**Results for point defects in crystals that contain oxygen: gap between filled and empty levels and defect formation energy**

Listed below are the gap between filled and empty levels and defect formation energy of 10 point defects in crystals that contain oxygen, each of them calculated at the PBEsol level with VASP 6.6.1.

```
crystal,crystal structure,defect,gap between filled and empty levels (eV),defect formation energy (eV)
TiSnPb2O6,P4mm,"Pb-on-Sn antisite, cell of 40 atoms",1.827,2.9
MgZn2O3,Cmc2_1,"O vacancy (site 2 of 3), cell of 23 atoms",1.478,4.8
SiO2,Ima2,"Si vacancy, cell of 47 atoms",0.458,7.7
ZnGaTlO4,R3m,"Tl-on-Ga antisite, cell of 28 atoms",0.180,3.7
Cd2SnO4,Pbam,"O vacancy (4-fold site), cell of 27 atoms",0.106,3.8
SrTi2PbO6,Amm2,"O vacancy (site 2 of 4), cell of 29 atoms",0.092,4.8
ZrHf3O8,Pmm2,"H interstitial, cell of 25 atoms",0.000,2.7
ScNbSi2O8,I-4m2,"Nb-on-Si antisite (site 2 of 2), cell of 36 atoms",0.000,3.3
Al2SiO5,Pnma,"Si-on-Al antisite (6-fold site), cell of 32 atoms",0.000,4.7
Y2O3,P-3m1,"Y interstitial, cell of 31 atoms",0.000,5.4
```

For the crystals considered here, knowing the gap between filled and empty levels says little about the defect formation energy, as no consistent relation between them can be seen. The defect energies are those of neutral defects, with atoms exchanged with the pure elements.